**Selected crystals of space group P3m1 that contain arsenic: calculated lattice parameter a and longitudinal speed of sound**

For each of 8 crystals of space group P3m1 that contain arsenic, the table gives the lattice parameter a and longitudinal speed of sound as calculated with SevenNet-0 in SevenNet.

| crystal | a (Å) | longitudinal speed of sound (km/s) |
|---|---|---|
| Al6Sb5As | 4.342 | 4.373 |
| AlBAsN | 3.276 | 7.027 |
| Al3AsN2 | 3.209 | 6.853 |
| TaWMoAs3 | 3.357 | 4.524 |
| In4As3P | 4.322 | 3.635 |
| Al2GaAs3 | 4.056 | 5.117 |
| Ga3SbAs2 | 4.163 | 3.721 |
| Al3AsP2 | 3.942 | 6.832 |

The table shows a broad inverse relation between longitudinal speed of sound and lattice parameter a: a higher longitudinal speed of sound usually accompanies a smaller lattice parameter a. Counter to this, Al6Sb5As combines a higher longitudinal speed of sound than In4As3P (4.373 km/s against 3.635 km/s) with a larger lattice parameter a (4.342 Å against 4.322 Å). Extremes of longitudinal speed of sound: maximum 7.027 km/s (AlBAsN), minimum 3.635 km/s (In4As3P).